### Table of transverse speed of sound and mean nearest-neighbour distance for crystals of space group P4mm

The table lists the transverse speed of sound and mean nearest-neighbour distance of 8 crystals of space group P4mm, as calculated with PBE in VASP 6.6.1. The mean atomic mass column is obtained from the formula alone, not from the calculations.

\begin{tabular}{lrrr}
\hline
crystal & mean atomic mass (u) & transverse speed of sound (km/s) & mean nearest-neighbour distance (Å) \\
\hline
Pb2BrClF2 & 95 & 1.44 & 2.76 \\
Cs2Na2TeS & 79 & 1.57 & 3.23 \\
Cs2Na2PBr & 70 & 1.42 & 3.21 \\
Rb2Na2PBr & 55 & 1.65 & 3.11 \\
Ba2ZrTiO6 & 51 & 3.78 & 2.20 \\
ZnAl3FeNi3 & 47 & 3.43 & 2.48 \\
YSc2InN4 & 44 & 4.42 & 2.25 \\
K2Na2PBr & 39 & 1.90 & 3.03 \\
\hline
\end{tabular}

Transverse speed of sound and mean nearest-neighbour distance tend to run in opposite directions: where the transverse speed of sound is higher, the mean nearest-neighbour distance is mostly smaller. This does not hold for every pair. Rb2Na2PBr has a higher transverse speed of sound than Pb2BrClF2 (1.65 km/s against 1.44 km/s), but a larger mean nearest-neighbour distance (3.11 Å against 2.76 Å). Of all crystals in the table, Cs2Na2PBr has the lowest transverse speed of sound (1.42 km/s) and YSc2InN4 the highest (4.42 km/s).